Calculated volume per atom and bulk modulus of crystals that contain arsenic

All values below come from PBEsol calculations in VASP and give the volume per atom and bulk modulus of 17 crystals that contain arsenic.

<table>
<tr><th>crystal</th><th>structure</th><th>volume per atom (Å³)</th><th>bulk modulus (GPa)</th></tr>
<tr><td>MgNiAs</td><td>half-Heusler</td><td>15.606</td><td>102.7</td></tr>
<tr><td>La3ScAs4</td><td>Pm-3m</td><td>26.686</td><td>72.8</td></tr>
<tr><td>Al4BiAs3</td><td>P3m1</td><td>24.945</td><td>62.0</td></tr>
<tr><td>TaNbAs4</td><td>Cm</td><td>17.707</td><td>142.9</td></tr>
<tr><td>TaAs</td><td>I4_1md</td><td>17.083</td><td>191.4</td></tr>
<tr><td>Ga2AsCl</td><td>Pmn2_1</td><td>26.002</td><td>27.0</td></tr>
<tr><td>GaInAsN</td><td>Pmm2</td><td>18.594</td><td>90.9</td></tr>
<tr><td>Ca3AsN</td><td>Pm-3m</td><td>20.905</td><td>65.5</td></tr>
<tr><td>Al2GaSbAs2</td><td>Imm2</td><td>24.770</td><td>64.6</td></tr>
<tr><td>Sc2AsO</td><td>R-3m</td><td>15.030</td><td>123.3</td></tr>
<tr><td>Zn2Si2AsP3</td><td>C2</td><td>19.349</td><td>88.0</td></tr>
<tr><td>AlIn2Sb2As</td><td>I-4m2</td><td>30.635</td><td>49.9</td></tr>
<tr><td>Al4Sb2AsP</td><td>I-42m</td><td>25.273</td><td>64.4</td></tr>
<tr><td>Al2AsP</td><td>Pmn2_1</td><td>21.648</td><td>79.3</td></tr>
<tr><td>KAs2</td><td>cubic Laves</td><td>23.288</td><td>48.2</td></tr>
<tr><td>RbSn2AsBr2</td><td>P-6m2</td><td>31.155</td><td>31.6</td></tr>
<tr><td>Ga2CdSiAs4</td><td>I-42m</td><td>23.247</td><td>68.0</td></tr>
</table>

Crystals with a larger volume per atom tend to have a lower bulk modulus. Compare La3ScAs4 with KAs2: the volume per atom of La3ScAs4 is larger at 26.686 Å³ (against 23.288 Å³), but its bulk modulus of 72.8 GPa is higher than the 48.2 GPa of KAs2.